The table lists density, maximum zone-centre phonon frequency without LO shift, formation energy and mean nearest-neighbour distance for 13 crystals that contain selenium. All values were calculated with PET-MAD-S 1.6 in UPET 0.3.1.

| crystal | structure | density (g/cm³) | max. phonon at Γ, no LO shift (cm⁻¹) | formation energy (eV/atom) | mean nearest-neighbour distance (Å) |
|---|---|---|---|---|---|
| Cd8Te4Se3S | C2/m | 6.9 | 179.98 | -0.521 | 2.87 |
| OsTeSe | Pmn2_1 | 10.4 | 254.79 | -0.175 | 2.56 |
| Hg6TeSe2S3 | P3m1 | 7.6 | 262.95 | -0.213 | 2.62 |
| Li2AlInSe4 | I-4 | 4.0 | 361.40 | -1.164 | 2.46 |
| Hg5Se4S | R3m | 7.7 | 239.37 | -0.247 | 2.65 |
| GeSb2Te2Se2 | R3m | 6.3 | 176.46 | 0.030 | 2.88 |
| Cd6Te3Se2S | C2/m | 6.9 | 182.83 | -0.523 | 2.87 |
| Hg4SeS3 | Pmmm | 9.3 | 228.57 | -0.086 | 2.76 |
| SrLi4Se2Br2 | P4/mmm | 3.1 | 443.82 | -1.699 | 2.63 |
| NaAuSe | P4/nmm | 7.5 | 156.72 | -0.551 | 2.91 |
| Na2Ga2Te3Se | Fmm2 | 4.9 | 248.38 | -0.794 | 2.75 |
| MgHgSe2 | P6_3mc | 5.7 | 311.00 | -0.851 | 2.61 |
| Zr2Hf2SeS7 | Cm | 4.9 | 321.64 | -1.796 | 2.56 |

At 0.030 eV/atom, the formation energy of GeSb2Te2Se2 is the highest in the table. The lowest is that of Zr2Hf2SeS7, at -1.796 eV/atom. A higher density mostly goes with a higher formation energy here. Against this trend, the formation energy of Hg5Se4S (-0.247 eV/atom) is lower than that of GeSb2Te2Se2 (0.030 eV/atom), even though the density of Hg5Se4S (7.7 g/cm³) is higher than that of GeSb2Te2Se2 (6.3 g/cm³). The 6 crystals that contain tellurium have a mean formation energy of -0.366 eV/atom, the others a mean of -0.913 eV/atom.